The table lists minimum direct gap, density, mean nearest-neighbour distance and effective hole mass for 6 crystals of two elements. All values were calculated with r2SCAN in GPAW 26.7.0.

| crystal | minimum direct gap (eV) | density (g/cm³) | mean nearest-neighbour distance (Å) | hole mass (mₑ) |
|---|---|---|---|---|
| InCl (rock salt) | 1.53 | 3.88 | 3.18 | 0.333 |
| Li3Bi (Fm-3m) | 1.56 | 5.02 | 2.91 | 0.243 |
| Ga3Os (P4_2/mnm) | 1.13 | 9.32 | 2.45 | 0.396 |
| KI (CsCl type) | 4.42 | 3.49 | 3.72 | 0.846 |
| KI (rock salt) | 4.61 | 3.12 | 3.54 | 1.096 |
| SiGe11 (P3m1) | 0.48 | 5.06 | 2.44 | 0.066 |

Sorted by mean nearest-neighbour distance, the crystals show a mostly falling density. A crystal with a larger mean nearest-neighbour distance usually has a lower density. Compare Ga3Os and SiGe11. For Ga3Os, the mean nearest-neighbour distance is 2.45 Å, for SiGe11 it is 2.44 Å. So the mean nearest-neighbour distance of Ga3Os is larger. But the density of Ga3Os, 9.32 g/cm³, is higher than that of SiGe11, 5.06 g/cm³. KI (CsCl type) has the largest mean nearest-neighbour distance in the table, 3.72 Å. The smallest mean nearest-neighbour distance belongs to SiGe11, with 2.44 Å. Ga3Os and SiGe11 almost match in mean nearest-neighbour distance (2.45 Å, 2.44 Å). In density they differ clearly (9.32 g/cm³, 5.06 g/cm³).